Crystals that contain oxygen and their band gap on the k-point mesh and maximum atomic spin moment

We calculated the band gap on the k-point mesh and maximum atomic spin moment of 20 crystals that contain oxygen at the PBE+U level with VASP 6.6.1. The values are listed in the table below. A gap below 0.1 eV counts as zero. Calculations of this kind do not show whether all of these crystals can be made, and some of them exist only on paper.

| crystal | gap on the k-point mesh (eV) | max. spin moment of an atom (μB) |
|---|---|---|
| Ca2NiAsO6 (I4/m) | 0.0 | 1.73 |
| LiMn3Fe4O12 (Im-3) | 0.0 | 4.16 |
| Mn2Au2OF6 (Fd-3m) | 0.0 | 4.38 |
| Sr6MnRu2O12 (C2/m) | 0.0 | 3.77 |
| Li4Mn3Cr3O12 (F222) | 0.0 | 3.61 |
| MnNiPt2O6 (Pbam) | 0.0 | 3.68 |
| TiMnCuO4 (Imma) | 0.0 | 4.08 |
| Li4NiCuO4 (Aea2) | 0.3 | 1.92 |
| KNaMn4O8 (Pmmn) | 0.5 | 3.88 |
| LiVMnO5 (Pmn2_1) | 0.8 | 3.00 |
| RbV4O8 (Cm) | 1.0 | 1.85 |
| Li2V3SnO8 (Cc) | 1.3 | 1.85 |
| Na3Li3NiO4 (P6_3mc) | 1.8 | 1.74 |
| Li6TiFe5O12 (C2) | 1.9 | 4.27 |
| Ba3CrPtO6 (C2/c) | 2.0 | 3.67 |
| BaNb2V2O11 (R-3m) | 2.1 | 0.00 |
| SrV2Sb2O7 (R32) | 2.1 | 1.83 |
| CrBiO3 (Pnma) | 2.2 | 2.91 |
| Y3Fe5GeO14 (P3) | 2.4 | 4.25 |
| Ca3Ta2FeO9 (C2) | 2.8 | 3.73 |

Within this set, the maximum atomic spin moment shows no systematic dependence on the band gap on the k-point mesh. The 5 crystals that contain vanadium have a mean maximum atomic spin moment of 1.71 μB, compared with 3.45 μB for the remainder. Across the table, the maximum atomic spin moment is largest for Mn2Au2OF6 (4.38 μB) and smallest for BaNb2V2O11 (0.00 μB).